For 8 crystals that contain molybdenum, we calculated the elastic constant C44, shear modulus and density with PET-OMat-S, using UPET. The results are collected in the table below.

```
crystal            C44 (GPa)  shear modulus (GPa)  density (g/cm³)
FeNiPtMo (P4mm)       134.68                  100           12.452
Ta5Mo3 (R32)           96.93                   77           14.046
HfVMoC2 (R3m)          96.57                  116            9.587
NbMo3 (Fm-3m)          73.72                   92            9.677
CoNiMo2Si2 (R-3m)      65.20                   28            6.904
Sc3MoN (Pm-3m)         57.56                   55            4.782
TiMn2MoO6 (R3)         37.08                   41            4.939
Ca2WMoO8 (I-4)         25.71                   28            4.997
```

A higher density is mostly accompanied by a higher elastic constant C44 in this set, though not in every case. An example that departs from the trend is Ca2WMoO8. Its density of 4.997 g/cm³ lies above the 4.782 g/cm³ of Sc3MoN, yet its elastic constant C44 is lower: 25.71 GPa against 57.56 GPa. The values of the density span a range between Sc3MoN, at 4.782 g/cm³, and Ta5Mo3, at 14.046 g/cm³.